## Mean nearest-neighbour distance and Debye temperature of crystals of space group R-3m

The table below gives the mean nearest-neighbour distance and Debye temperature for 10 crystals of space group R-3m. All numbers come from PET-OMat-S calculations run in UPET.

| crystal | mean nearest-neighbour distance (Å) | elastic Debye temperature (K) |
|---|---|---|
| CdSnAs2 | 2.86 | 202.96 |
| Zr2V3Zn | 2.70 | 276.54 |
| NiRu3Si8 | 2.42 | 313.11 |
| NbMoSi2 | 2.52 | 334.02 |
| Al4CoRh | 2.45 | 358.98 |
| Sc2SeS | 2.63 | 389.84 |
| Co3IrW2 | 2.51 | 391.49 |
| Ta4Nb3C7 | 2.23 | 569.27 |
| V3Mo2N5 | 2.08 | 579.03 |
| YNbC2 | 2.33 | 644.24 |

When the mean nearest-neighbour distance is larger, the Debye temperature is usually lower. Comparing Sc2SeS and NiRu3Si8 shows an exception. The mean nearest-neighbour distance is larger for Sc2SeS (2.63 Å) than for NiRu3Si8 (2.42 Å). The Debye temperature, however, is higher for Sc2SeS (389.84 K) than for NiRu3Si8 (313.11 K). CdSnAs2 has a mean nearest-neighbour distance of 2.86 Å. This is the largest mean nearest-neighbour distance in the table. V3Mo2N5 has the smallest mean nearest-neighbour distance, at 2.08 Å.